# Calculated band gap and electron affinity of films with (110) faces

Collected here are the band gap and electron affinity of 17 films with (110) faces. None of the values is taken from experiment, since each was obtained in an HSE06 calculation with VASP. The crystal structures were taken from an earlier relaxation with r2SCAN.

| crystal | crystal structure | film | band gap (eV) | electron affinity (eV) |
|---|---|---|---|---|
| Al7Sb2As5(110) | – | 14 Å, Sb at the surface | 0.990 | 4.208 |
| CuCl(110) | zinc blende | 5.6 Å | 3.042 | 3.544 |
| PbSe(110) | rock salt | 11.0 Å | 0.594 | 4.209 |
| BeSnSb2(110) | I-42d | 10.7 Å | 0.455 | 4.431 |
| HgS(110) | zinc blende | 16.6 Å | 1.068 | 4.995 |
| NbN(110) | I4_1md | 5.1 Å | 0.601 | 2.495 |
| GeO2(110) | rutile | 15.6 Å | 3.352 | 5.665 |
| V2Zn2O7(110) | C2/m | 5.0 Å | 3.981 | 4.816 |
| GaSb(110) | zinc blende | 6.5 Å | 0.673 | 4.310 |
| YN(110) | rock salt | 10.3 Å | 1.517 | 1.915 |
| TaAs(110) | I4_1md | 6.1 Å | 0.151 | 4.056 |
| HgCdTe2(110) | Pmc2_1 | 11.9 Å | 1.423 | 4.122 |
| CuInS2(110) | I-42d | 5.8 Å | 1.954 | 3.988 |
| Ga2GeS(110) | I-42d | 15.8 Å | 1.590 | 3.711 |
| InCuSe2(110) | I-42d | 8.2 Å | 1.586 | 4.102 |
| SnPbTe2(110) | P4/mmm | 9.6 Å | 0.737 | 3.679 |
| ScN(110) | zinc blende | 5.1 Å | 1.980 | 2.018 |

Within the table, GeO2(110) has the largest electron affinity, at 5.665 eV, while YN(110) has the smallest, at 1.915 eV. Comparing the electron affinity with the band gap, we find no consistent pattern in these data. The 3 crystals that contain nitrogen have a mean electron affinity of 2.143 eV, while the remaining crystals average 4.274 eV.